### Calculated net spin moment per atom and band gap of crystals that contain sulfur

We look at the net spin moment per atom and band gap of 9 crystals that contain sulfur. The numbers are calculated, not measured. The method is LDA, and the program is GPAW. The geometries come from an earlier relaxation with r2SCAN+rVV10. The column for mean atomic mass comes from the chemical formula alone.

| crystal | net moment per atom (μB) | mean atomic mass (u) | band gap (eV) |
|---|---|---|---|
| MnPS3 (C2/m) | 0.99 | 36.4 | 0.0 |
| MnTeS (P-6m2) | 0.84 | 71.5 | 0.0 |
| Ga2Fe2S5 (P-3m1) | 0.80 | 45.7 | 0.0 |
| MnSb2S4 (C2/m) | 0.71 | 61.0 | 0.4 |
| CoC2S2N2 (C2/m) | 0.14 | 25.0 | 0.0 |
| TiV2S6 (P-31m) | 0.11 | 38.0 | 0.0 |
| Re2S4Cl5 (P1) | 0.09 | 61.6 | 0.4 |
| NiPS3 (C2/m) | 0.00 | 37.2 | 0.3 |
| Mn2P2Se3S3 (R3) | 0.00 | 50.5 | 0.8 |

Look at the net spin moment per atom and the band gap side by side. Where the net spin moment per atom is larger, the band gap is mostly smaller. MnSb2S4 and TiV2S6 do not fit the tendency. MnSb2S4 has a larger net spin moment per atom (0.71 μB, against 0.11 μB for TiV2S6). Its band gap is larger all the same (0.4 eV, against 0.0 eV). Consider the 4 crystals that contain manganese. Their net spin moment per atom averages 0.64 μB. For all other crystals, the average is 0.23 μB.